**Values of formation energy and mean nearest-neighbour distance for a set of crystals of space group P2_1/m**

Here are 10 crystals of space group P2_1/m with their formation energy and mean nearest-neighbour distance, calculated with SevenNet-l3i5 using SevenNet. Only the mean atomic mass is not a result of the calculations, since it follows from the formula.

| crystal | mean atomic mass (u) | formation energy (eV/atom) | mean nearest-neighbour distance (Å) |
|---|---|---|---|
| ZrSiO4 | 31 | -2.8911 | 1.745 |
| SrSO3 | 34 | -2.1745 | 1.765 |
| BaCSNCl | 46 | -1.1742 | 2.021 |
| VCo2NiSi2 | 47 | -0.5595 | 2.310 |
| Ti2NiPtSi2 | 68 | -0.9559 | 2.421 |
| Al4CuRu | 45 | -0.3298 | 2.524 |
| ZrTiSe4 | 76 | -1.1296 | 2.637 |
| Zr2SiGe | 71 | -0.8803 | 2.647 |
| ZrHfSe4 | 98 | -1.2642 | 2.716 |
| Pb4TeSe2S | 143 | -0.5163 | 3.067 |

On the whole, the mean nearest-neighbour distance rises with the mean atomic mass in this table. VCo2NiSi2 doesn't follow this. Its mean atomic mass is higher than that of Al4CuRu (47 u against 45 u), yet its mean nearest-neighbour distance, 2.310 Å, is smaller than the 2.524 Å of Al4CuRu. Pb4TeSe2S has the largest mean nearest-neighbour distance in the table, at 3.067 Å, and ZrSiO4 the smallest, at 1.745 Å.